Using UPET 0.3.1 with PET-OMAD-S, the maximum zone-centre phonon frequency without LO shift, minimum optical phonon frequency and elastic constant C12 were calculated for 6 crystals of space group P4mm that contain tungsten. The table shows the results.

\begin{tabular}{lrrr}
\hline
crystal & max. phonon at Γ, no LO shift (cm⁻¹) & min. optical phonon at Γ (cm⁻¹) & C12 (GPa) \\
\hline
Hf3WCN3 & 624.52 & 67 & 243.1 \\
TiCuRuW & 273.92 & 160 & 215.0 \\
Ti2NbAl10W3 & 359.79 & 61 & 157.6 \\
WSeO6 & 984.66 & -175 & 134.8 \\
W3MoSi5Ge3 & 423.25 & 77 & 118.7 \\
WMoSi2Ge2 & 366.74 & 131 & 113.9 \\
\hline
\end{tabular}

WSeO6 has the highest maximum zone-centre phonon frequency without LO shift in the table, 984.66 cm⁻¹, and TiCuRuW the lowest, 273.92 cm⁻¹. In most cases, a crystal with a higher maximum zone-centre phonon frequency without LO shift has a lower minimum optical phonon frequency. Against this tendency, W3MoSi5Ge3 has a higher maximum zone-centre phonon frequency without LO shift than Ti2NbAl10W3 (423.25 cm⁻¹ against 359.79 cm⁻¹) and still a higher minimum optical phonon frequency (77 cm⁻¹ against 61 cm⁻¹). Negative entries in this phonon table are how imaginary frequencies are listed. When one appears, the structure is not stable in the form given.